## Computed ionisation energy and energy above the bulk for sheets that contain selenium

I calculated the ionisation energy and energy above the bulk of 9 sheets that contain selenium with LDA, using VASP 6.6.1, and collect the results in the table below.

```
crystal          form  ionisation energy (eV)  energy above the bulk (J/m²)
GaInSe2  single layer                     6.1                           0.2
InSe         3 layers                     5.7                           0.2
In2TeSe      2 layers                     5.6                           0.2
MoSe2        3 layers                     5.2                           0.2
WSe2         3 layers                     5.1                           0.2
HfSe2        2 layers                     5.5                           0.2
ZrSe2    single layer                     5.7                           0.2
PtSnSe4      2 layers                     5.4                           0.3
BiSbSe3  single layer                     5.7                           0.3
```

The energy above the bulk and the ionisation energy show no consistent relation across these crystals. In this set, the ionisation energy is highest for GaInSe2 and lowest for WSe2, at 6.1 eV and 5.1 eV respectively.